For 18 crystals of space group R-3m, the table gives the density, band gap and volume per atom, as calculated with rev-vdW-DF2 in VASP 6.6.1. The column of mean atomic mass is derived from the formula alone.

| crystal | mean atomic mass (u) | density (g/cm³) | band gap (eV) | volume per atom (Å³) |
|---|---|---|---|---|
| Ca2BrN | 43.52 | 3.60 | 2.37 | 20.1 |
| PbI2 | 153.67 | 5.98 | 2.16 | 42.7 |
| Li2Mn3F8 | 25.44 | 3.20 | 1.94 | 13.2 |
| AlSiTe | 60.89 | 3.71 | 0.87 | 27.2 |
| In2S3 | 65.16 | 4.81 | 0.44 | 22.5 |
| PbSb2Te4 | 137.30 | 6.86 | 0.17 | 33.2 |
| AlGaAu6H12 | 64.53 | 7.66 | 0.00 | 14.0 |
| Pt3Te4 | 156.52 | 10.88 | 0.00 | 23.9 |
| Ga2GeTe4 | 103.21 | 6.30 | 0.00 | 27.2 |
| InCd | 113.61 | 7.69 | 0.00 | 24.5 |
| VSeS | 53.99 | 4.89 | 0.00 | 18.3 |
| PtSeS | 102.04 | 8.39 | 0.00 | 20.2 |
| YHf2B6 | 56.75 | 8.98 | 0.00 | 10.5 |
| Sb2Te2Se | 115.54 | 6.22 | 0.00 | 30.8 |
| PdTe | 117.01 | 8.53 | 0.00 | 22.8 |
| Bi2Sb2Se3 | 128.34 | 7.20 | 0.00 | 29.6 |
| Sb4Te5Se | 120.40 | 6.30 | 0.00 | 31.7 |
| Zn4P3 | 50.63 | 5.04 | 0.00 | 16.7 |

Of all entries, Pt3Te4 has the highest density and Li2Mn3F8 the lowest: 10.88 g/cm³ and 3.20 g/cm³. Band gap and density mostly run opposite: a larger band gap usually means a lower density. PbSb2Te4 and VSeS go against this. PbSb2Te4 has the larger band gap (0.17 eV against 0.00 eV), yet its density is higher: 6.86 g/cm³ against 4.89 g/cm³.